Calculated distance to the site's neighbours and substitution energy are given here for 10 silicon-doped crystals. The method is r2SCAN+D3(BJ)-ATM, and the program is the unnamed code.

| crystal | crystal structure | defect | mean distance to neighbours (Å) | substitution energy (eV) |
|---|---|---|---|---|
| Bi2Te3 | R-3m | Si-doped, cell of 35 atoms | 3.004 | 3.060 |
| Sb2TeSe2 | R3m | Si-doped, cell of 35 atoms | 2.817 | 2.212 |
| V3Ge | Pm-3n | Si-doped, cell of 32 atoms | 2.601 | -0.532 |
| In3P2N | P3m1 | Si-doped, cell of 24 atoms | 2.569 | 0.430 |
| BSb | zinc blende | Si-doped, cell of 32 atoms | 2.514 | 1.431 |
| HgTe | zinc blende | Si-doped, cell of 54 atoms | 2.465 | 1.916 |
| Al2InAsP2 | P3m1 | Si-doped, cell of 54 atoms | 2.454 | 2.382 |
| CuGe2As3 | Cc | Si-doped, cell of 36 atoms | 2.389 | -0.104 |
| Cu3PSe4 | I-42m | Si-doped, cell of 32 atoms | 2.294 | -1.318 |
| GaS | P6_3/mmc | Si-doped, cell of 32 atoms | 2.292 | 3.847 |

Across this table, knowing the substitution energy of a crystal says little about its distance to the site's neighbours. At 3.004 Å, Si-doped Bi2Te3 has the largest distance to the site's neighbours in the table. At the other end stands Si-doped GaS, with 2.292 Å.